## Crystals of space group P4/mmm that contain nitrogen: elastic constant C12, elastic constant C44 and elastic constant C33

Listed: elastic constant C12, elastic constant C44 and elastic constant C33 of 14 crystals of space group P4/mmm that contain nitrogen, computed with PET-MAD-S 1.6 in UPET 0.3.1.

| crystal | C12 (GPa) | C44 (GPa) | C33 (GPa) |
|---|---|---|---|
| CsCd4AsN2 | 25 | 3 | 65 |
| Sr6GeSN2 | 29 | 20 | 98 |
| InAlN2 | 56 | 198 | 347 |
| CaAg2IN | 65 | 28 | 96 |
| Sn2SN | 71 | 28 | 149 |
| YSc2N3 | 75 | 145 | 361 |
| GaInN2 | 78 | 163 | 324 |
| Y2Sc5AlN8 | 80 | 145 | 403 |
| ZrHfCN | 158 | 139 | 508 |
| ZrHfN2 | 199 | 92 | 507 |
| TiVCN | 203 | 111 | 507 |
| ZrVCN | 204 | 125 | 670 |
| ZrTaCN | 205 | 117 | 632 |
| TaVCN | 317 | 81 | 614 |

A tendency is seen: as the elastic constant C12 rises, the elastic constant C33 mostly rises with it. The trend is not followed by Sn2SN and InAlN2. The elastic constant C12 of Sn2SN is higher (71 GPa, against 56 GPa for InAlN2), while the elastic constant C33 of Sn2SN, at 149 GPa, is lower than the 347 GPa of InAlN2.

Another exception is given by TaVCN and ZrVCN. The elastic constant C12 of TaVCN is higher, at 317 GPa against 204 GPa, but its elastic constant C33 of 614 GPa is lower than that of ZrVCN, which is 670 GPa. TaVCN has the highest elastic constant C12 in the table, at 317 GPa. CsCd4AsN2 has the lowest, at 25 GPa. The 3 crystals that contain vanadium have a mean elastic constant C12 of 241 GPa, the others a mean of 95 GPa.